This table lists the volume per atom and density of 17 crystals of two elements, which I calculated with MS0 in VASP 6.6.1. The column with the mean atomic mass comes from the formulas, not from the calculations.

| crystal | volume per atom (Å³) | mean atomic mass (u) | density (g/cm³) |
|---|---|---|---|
| Y2Se3 (P-3m1) | 27.1 | 82.95 | 5.081 |
| BaSi2 (C2/m) | 26.0 | 64.50 | 4.122 |
| BaSi2 (CdI2 type) | 25.6 | 64.50 | 4.177 |
| BaSi2 (P6/mmm) | 24.7 | 64.50 | 4.335 |
| InAu (NiAs type) | 21.7 | 155.89 | 11.917 |
| TiSe2 (P2_1/c) | 21.1 | 68.60 | 5.396 |
| Lu2C (R-3m) | 20.4 | 120.65 | 9.814 |
| GaIr (R-3m) | 14.0 | 130.97 | 15.562 |
| Ru3W (P6_3/mmc) | 13.9 | 121.76 | 14.533 |
| GaIr (CsCl type) | 13.5 | 130.97 | 16.080 |
| VRu (CsCl type) | 13.3 | 76.01 | 9.460 |
| ZrC (rock salt) | 13.0 | 51.62 | 6.574 |
| ZrO (rock salt) | 12.0 | 53.61 | 7.414 |
| CrSi2 (P6_222) | 11.6 | 36.06 | 5.148 |
| TiO2 (I4_1/amd) | 11.5 | 26.62 | 3.828 |
| TaCo3 (Cu3Au type) | 11.5 | 89.44 | 12.904 |
| ZrO2 (P4_2/nmc) | 11.4 | 41.07 | 5.986 |

The density is highest for GaIr (CsCl type), at 16.080 g/cm³, and lowest for TiO2, at 3.828 g/cm³. Crystals with a higher density mostly have a higher mean atomic mass as well. Against this tendency, the mean atomic mass of ZrO (53.61 u) is lower than that of Y2Se3 (82.95 u), although ZrO has a higher density (7.414 g/cm³ against 5.081 g/cm³). Compared with ZrO, Y2Se3 is less dense although its atoms are heavier. Density equals the mean atomic mass divided by the volume per atom, and the volume per atom of Y2Se3 is 27.1 Å³, against 12.0 Å³ for ZrO. That explains it. The mean density comes to 4.446 g/cm³ over the 4 crystals that contain silicon, and to 9.581 g/cm³ over all others.